The table below lists the maximum shift of a host atom and maximum gap near the Fermi level of 8 lithium interstitials in crystals that contain selenium, calculated with r2SCAN in VASP.

| crystal | crystal structure | defect | max. shift of a host atom (Å) | max. gap near the Fermi level (eV) |
|---|---|---|---|---|
| BaGa4Se7 | Pc | Li interstitial, cell of 25 atoms | 1.06 | 1.859 |
| SnSe | rock salt | Li interstitial, cell of 33 atoms | 0.33 | 0.254 |
| CdHgSeS | P3m1 | Li interstitial, cell of 37 atoms | 0.27 | 0.211 |
| MgPbTeSe | R3m | Li interstitial, cell of 29 atoms | 0.26 | 0.814 |
| CdPbTeSe | R3m | Li interstitial, cell of 29 atoms | 0.22 | 0.365 |
| Zn3SeS2 | P3m1 | Li interstitial, cell of 37 atoms | 0.19 | 1.909 |
| Mg4TeSe2S | Cm | Li interstitial, cell of 33 atoms | 0.18 | 2.558 |
| BeSe | zinc blende | Li interstitial, cell of 33 atoms | 0.13 | 3.074 |

As a rule, the crystals whose maximum shift of a host atom is larger are those whose maximum gap near the Fermi level is smaller. The tendency is not without exceptions. Not every pair follows the trend, however. The Li interstitial in BaGa4Se7 has a larger maximum shift of a host atom than the Li interstitial in CdHgSeS, with 1.06 Å compared with 0.27 Å, but its maximum gap near the Fermi level of 1.859 eV is larger than the 0.211 eV of the Li interstitial in CdHgSeS. Of the crystals in the table, the Li interstitial in BeSe has the largest maximum gap near the Fermi level at 3.074 eV, and the Li interstitial in CdHgSeS the smallest at 0.211 eV.